Table of mean nearest-neighbour distance and Poisson's ratio for crystals that contain titanium

Using MACE, the mean nearest-neighbour distance and Poisson's ratio of the 13 crystals that contain titanium collected in this table were computed with MACE-MPA-0. As for the mean atomic mass, it is fixed by the formula and does not depend on the calculations.

```
crystal       structure  mean nearest-neighbour distance (Å)  Poisson's ratio  mean atomic mass (u)
TiNbMoSi6            P2                               2.5469             0.23                  45.0
Ti4VN5             R-3m                               2.0994             0.25                  31.2
TiAl2Co          P4/mmm                               2.5670             0.27                  40.2
HfTi2N3          I4/mmm                               2.0978             0.27                  52.7
LaTiAlPbO6       P4/nmm                               2.0883             0.27                  51.7
TiO2             rutile                               1.9600             0.28                  26.6
Ti4Ni3RuSi4          Pm                               2.4174             0.29                  48.4
TiNi3        Cu3Au type                               2.5524             0.29                  56.0
Hf4TiO10           C2/m                               2.1429             0.31                  61.5
TiAl4W             Amm2                               2.6736             0.32                  56.6
TiAlRh             P3m1                               2.6048             0.36                  59.3
La2TiCuO6         Fm-3m                               2.1131             0.37                  48.5
TiNb               Cmmm                               2.8316             0.44                  70.4
```

Crystals with a higher Poisson's ratio tend to have a higher mean atomic mass as well. An exception is TiO2: its Poisson's ratio (0.28) is higher than that of TiNbMoSi6 (0.23), yet its mean atomic mass, 26.6 u, is lower than that of TiNbMoSi6 (45.0 u). At the upper end of the range of Poisson's ratio lies TiNb with 0.44, and at the lower end TiNbMoSi6 with 0.23.